For 12 crystals that contain carbon, the Fermi velocity and density of states near the Fermi level were calculated with PBEsol using CP2K, and the results are collected below. Before the property calculations, each structure was relaxed with r2SCAN. The mean atomic mass was obtained from the formula of each crystal, not calculated.

```
crystal           mean Fermi velocity (×10⁵ m/s)  mean atomic mass (u)  DOS within 0.2 eV of the Fermi level (states/eV per atom)
ZrTaSiC (R3m)                                3.9                 78.07                                                       0.66
HfWSiC (R3m)                                 3.6                100.61                                                       0.30
Ta2C (CdI2 type)                             4.6                124.64                                                       0.24
TiVSiC (R3m)                                 2.8                 34.73                                                       0.81
AlW2C (R-3m)                                 3.7                101.67                                                       0.67
TiVC2 (R-3m)                                 4.1                 30.71                                                       0.41
Hf2PC (R3m)                                  4.0                 99.99                                                       0.48
Ta2GeC (Immm)                                5.0                111.64                                                       0.27
W2GeC (R-3m)                                 4.4                113.08                                                       0.59
HfTaC2 (R-3m)                                7.5                 95.87                                                       0.28
HfTiSiC (R3m)                                4.7                 66.61                                                       0.41
V2C (CdI2 type)                              2.2                 37.96                                                       0.54
```

The Fermi velocity is highest for HfTaC2, at 7.5 ×10⁵ m/s, and lowest for V2C, at 2.2 ×10⁵ m/s. The Fermi velocity is usually lower where the density of states near the Fermi level is higher. Compared with HfWSiC, W2GeC has a higher density of states near the Fermi level (0.59 states/eV per atom versus 0.30 states/eV per atom) and yet a higher Fermi velocity (4.4 ×10⁵ m/s versus 3.6 ×10⁵ m/s). A further departure occurs for AlW2C and V2C: although AlW2C has a higher density of states near the Fermi level (0.67 states/eV per atom versus 0.54 states/eV per atom), its Fermi velocity (3.7 ×10⁵ m/s) is higher than that of V2C (2.2 ×10⁵ m/s). Grouping the crystals by whether they contain vanadium gives a mean Fermi velocity of 3.0 ×10⁵ m/s for the 3 that do and 4.6 ×10⁵ m/s for the others.